Using PBEsol in Quantum ESPRESSO, we calculated the volume per atom, minimum direct gap and formation energy of 8 crystals of four elements, and the results are listed below. For mean atomic mass, the formula is all that is needed, so this column is not a calculated property.

| crystal | structure | volume per atom (Å³) | mean atomic mass (u) | minimum direct gap (eV) | formation energy (eV/atom) |
|---|---|---|---|---|---|
| SrSc2TiO6 | R32 | 12.4 | 32 | 2.390 | −3.1755 |
| Hf2InCuO6 | R3 | 12.3 | 63 | 1.269 | −2.5017 |
| BaNbNO2 | P4mm | 14.2 | 55 | 1.183 | −2.3537 |
| Sc3Si2N3O4 | I-4m2 | 9.4 | 25 | 2.307 | −2.2507 |
| K2YAgBr6 | Fm-3m | 33.4 | 75 | 3.506 | −1.6228 |
| Ti2Pt2SiGe | P-4m2 | 16.9 | 98 | 0.897 | −0.9419 |
| AlB4P4N | R3m | 11.5 | 21 | 1.875 | −0.5876 |
| AlInSbP | P-4m2 | 26.9 | 74 | 0.146 | −0.1726 |

The table spans volume per atom values from 9.4 Å³ for Sc3Si2N3O4 up to 33.4 Å³ for K2YAgBr6. On the whole, volume per atom and mean atomic mass go together here: where the volume per atom is larger, the mean atomic mass is usually higher too. Exceptions exist. For SrSc2TiO6, the volume per atom is 12.4 Å³ and the mean atomic mass 32 u, for Hf2InCuO6 they are 12.3 Å³ and 63 u, so the volume per atom of SrSc2TiO6 is larger while its mean atomic mass is lower.